### Density and volume per atom of crystals that contain tungsten

GPAW calculations with r2SCAN give the density and volume per atom listed here for 18 crystals that contain tungsten. Unlike the other columns, mean atomic mass needs no calculation beyond the formula.

\begin{tabular}{lrrrr}
\hline
crystal & structure & density (g/cm³) & mean atomic mass (u) & volume per atom (Å³) \\
\hline
Ba2ZnWS6 & Fm-3m & 5.20 & 71.6 & 22.85 \\
WSi3C4 & P3m1 & 5.98 & 39.5 & 10.98 \\
Al4W & Cm & 6.10 & 58.4 & 15.89 \\
CaWO4 & I4\_1/a & 6.13 & 48.0 & 13.00 \\
Ru3WO8 & P2/m & 7.98 & 51.3 & 10.66 \\
W2Mo2Si7Ge & P4mm & 8.40 & 69.1 & 13.65 \\
WSiC2 & Pmc2\_1 & 8.82 & 59.0 & 11.11 \\
Hf3WO8 & C2/m & 9.55 & 70.6 & 12.28 \\
W3MoSi6Ge2 & C2/m & 9.60 & 80.1 & 13.86 \\
W3Si5Ge & Fmm2 & 10.26 & 85.0 & 13.74 \\
TiWC & P3m1 & 10.78 & 81.2 & 12.52 \\
HfW3Si5 & Cm & 10.78 & 96.7 & 14.89 \\
AlW2C & P6\_3/mmc & 12.81 & 101.7 & 13.18 \\
KW3 & Fm-3m & 13.77 & 147.7 & 17.80 \\
TiTaW2 & Pmmm & 15.04 & 149.1 & 16.46 \\
TaW2Mo & Ama2 & 16.06 & 161.1 & 16.66 \\
Ta3NbW4 & Pmmm & 16.84 & 171.4 & 16.90 \\
TaAgW3 & Cm & 16.90 & 168.1 & 16.52 \\
\hline
\end{tabular}

Ba2ZnWS6 has the largest volume per atom in the table, 22.85 Å³, and Ru3WO8 the smallest, 10.66 Å³. Where the volume per atom is larger, the mean atomic mass is usually higher too. The trend fails for Al4W against TiWC. Volume per atom: 15.89 Å³ and 12.52 Å³. Mean atomic mass: 58.4 u and 81.2 u. So Al4W has the larger volume per atom, yet its mean atomic mass is lower. Ba2ZnWS6 and AlW2C likewise go against the tendency. The volume per atom of Ba2ZnWS6 is larger (22.85 Å³ against 13.18 Å³), and still its mean atomic mass is lower (71.6 u against 101.7 u).

These results say nothing about whether every listed crystal can be made, and some have never existed outside of paper.